Results for crystals that contain phosphorus: Poisson's ratio and estimated Vickers hardness

Below are 9 crystals that contain phosphorus. Their Poisson's ratio and estimated Vickers hardness come from calculations with PET-MAD-S 1.6, run in UPET. We should keep one limit in mind. These calculations cannot tell us whether every crystal here can actually be made, and some exist only on paper.

```
crystal       structure  Poisson's ratio  estimated Vickers hardness (GPa)
In4As3P            Pmm2             0.31                              3.81
GaIn6As5P2          R3m             0.30                              4.10
GaIn4As2P3          R3m             0.29                              4.54
Ga3In3Sb5P           Pm             0.27                              3.84
Al5GaSbAs3P2         Cm             0.26                              5.95
Al7As6P              R3             0.25                              6.16
Ga5AsP3N             Cm             0.24                              8.43
Ga5SbAs3P            Cm             0.23                              6.09
Al4B2P5N             P1             0.22                             11.38
```

Compare the columns for Poisson's ratio and estimated Vickers hardness. Where the Poisson's ratio is higher, the estimated Vickers hardness is mostly lower. Not every pair fits. Compare GaIn6As5P2 (Poisson's ratio 0.30, estimated Vickers hardness 4.10 GPa) with Ga3In3Sb5P (Poisson's ratio 0.27, estimated Vickers hardness 3.84 GPa). The Poisson's ratio is higher for GaIn6As5P2, and yet the estimated Vickers hardness is higher.